This table collects calculated distance to the site's neighbours, change in volume per atom and substitution energy for 9 point defects in crystals that contain gallium. The calculations used PET-OMAD-S and were carried out in UPET.

```
crystal     crystal structure                                                               defect  mean distance to neighbours (Å)  change in volume (%)  substitution energy (eV)
GaBi              zinc blende                                            S-doped, cell of 32 atoms                            2.521                 -1.86                      -0.7
GaInAsP                   R3m                                           Zn-doped, cell of 28 atoms                            2.436                 -0.51                       0.4
AlGa2Sb2As               P3m1                                           Ge-doped, cell of 24 atoms                            2.435                 -1.84                       0.6
Al3Ga2As5                 R3m                                           Zn-doped, cell of 30 atoms                            2.441                  0.01                       0.7
GaP                       R3m  Zn-doped, +1.6% biaxial strain in the (111) plane, cell of 32 atoms                            2.377                 -0.07                       0.7
GaAlN2                   P3m1                                           Ge-doped, cell of 36 atoms                            1.882                 -0.22                       0.8
GaIn4As5                  R3m                                           Ge-doped, cell of 30 atoms                            2.580                  0.11                       1.1
Al5GaP3N3                  Cm                                           Ge-doped, cell of 36 atoms                            1.972                  0.80                       2.5
GaN               zinc blende                                           As-doped, cell of 54 atoms                            2.241                  2.99                       3.4
```

The largest and smallest values of change in volume per atom are found for As-doped GaN (2.99 %) and S-doped GaBi (-1.86 %) respectively. The change in volume per atom mostly increases along with the substitution energy, with some exceptions. Compare Ge-doped GaAlN2 and Zn-doped Al3Ga2As5: the substitution energy is 0.8 eV for Ge-doped GaAlN2 and 0.7 eV for Zn-doped Al3Ga2As5, so Ge-doped GaAlN2 has the higher substitution energy. Its change in volume per atom is nevertheless smaller, at -0.22 % against 0.01 %. Splitting the table, the 3 crystals that contain nitrogen give a mean change in volume per atom of 1.19 % and the others a mean of -0.69 %.

Only neutral defects are considered, and atoms are exchanged with the pure elements in the energies given.